Summary of mean nearest-neighbour distance and band gap for sheets that contain bismuth

All values in the table are calculated. They cover the mean nearest-neighbour distance and band gap of 10 sheets that contain bismuth and come from r2SCAN+D3(BJ) runs in VASP.

```
crystal                       form  mean nearest-neighbour distance (Å)  band gap (eV)
BiTeCl                single layer                               2.9688          2.148
Bi3Se4                    2 layers                               2.8999          0.000
BiSb3Te2Se4               3 layers                               2.8249          0.777
InBiTe2Se             single layer                               2.9522          0.930
BiSbTe2Se     parallel, Te over Sb                               3.0098          0.733
Bi3SbTeSe3S2              2 layers                               2.8192          0.518
Bi2S2O                single layer                               2.4908          1.155
Tl2Pt4Bi3I3               2 layers                               2.7542          0.835
In2BiAs                   3 layers                               2.8579          0.000
Bi3SbTe4S2            single layer                               2.9286          1.186
```

Across these crystals, the band gap shows no clear trend with the mean nearest-neighbour distance. Although their mean nearest-neighbour distances are close, at 2.9688 Å for BiTeCl and 2.9522 Å for InBiTe2Se, the band gaps differ clearly: 2.148 eV against 0.930 eV.